### Crystals that contain arsenic and their elastic constant C44 and elastic constant C11

The numbers below are calculated, not measured. They give elastic constant C44 and elastic constant C11 for 12 crystals that contain arsenic, from PET-OMAD-S runs in UPET. The mean atomic mass is not a result of the runs. It comes from the formula.

```
crystal             C44 (GPa)  C11 (GPa)  mean atomic mass (u)
CdSnBiAs (R3m)              6         74                128.76
MgPbAs2 (P3m1)             13         66                 95.34
AlIn6As2P5 (I4mm)          18        124                 72.90
Ga5In2As7 (R3m)            28        106                 78.76
Al2InAs2P (P3m1)           29        118                 58.27
Al3Ga5As5P3 (P3m1)         31        125                 56.07
CdSnAs2 (I-42d)            33         76                 95.24
AlIn3As4 (P-4m2)           35         96                 83.89
Ga3Sb2As (I-4m2)           39         98                 87.94
VWAsC (R3m)                54        305                 80.43
YAsO4 (I4_1/amd)           61        232                 37.97
Al2AsP (R-3m)              62        146                 39.96
```

Of all these crystals, VWAsC has the highest elastic constant C11 and MgPbAs2 the lowest. The values are 305 GPa and 66 GPa. Mean atomic mass and elastic constant C11 tend to go opposite ways. Where the mean atomic mass is higher, the elastic constant C11 is usually lower. It doesn't hold for every pair. VWAsC has a mean atomic mass of 80.43 u and Al2InAs2P one of 58.27 u. Still, the elastic constant C11 of VWAsC (305 GPa) is higher than that of Al2InAs2P (118 GPa).